## Calculated Young's modulus, mean nearest-neighbour distance, elastic constant C33 and basal-plane thermal expansion coefficient at 300 K of crystals of three elements

For 6 crystals of three elements, the Young's modulus, mean nearest-neighbour distance, elastic constant C33 and basal-plane thermal expansion coefficient at 300 K were calculated in UPET at the PET-OMAD-S level and are listed below.

| crystal | structure | Young's modulus (GPa) | mean nearest-neighbour distance (Å) | C33 (GPa) | basal-plane thermal expansion coefficient at 300 K (×10⁻⁶/K) |
|---|---|---|---|---|---|
| ScAlN2 | P4/mmm | 407.2 | 2.14 | 380 | 12.11 |
| TaNbMo2 | P4/mmm | 151.4 | 2.76 | 321 | 6.87 |
| CaCrO4 | I4_1/amd | 82.5 | 1.76 | 182 | 5.06 |
| Cd3SnS4 | P4/mmm | 82.2 | 2.69 | 136 | 18.63 |
| CsYS2 | R-3m | 66.2 | 2.91 | 89 | 10.33 |
| SrAuSb | P6_3/mmc | 77.5 | 2.95 | 60 | 13.64 |

The highest elastic constant C33 in the table belongs to ScAlN2 (380 GPa), the lowest to SrAuSb (60 GPa). By and large, elastic constant C33 increases along with Young's modulus across these crystals. Compare SrAuSb with CsYS2. The Young's modulus of SrAuSb is higher (77.5 GPa against 66.2 GPa), yet its elastic constant C33 (60 GPa) is lower than that of CsYS2 (89 GPa).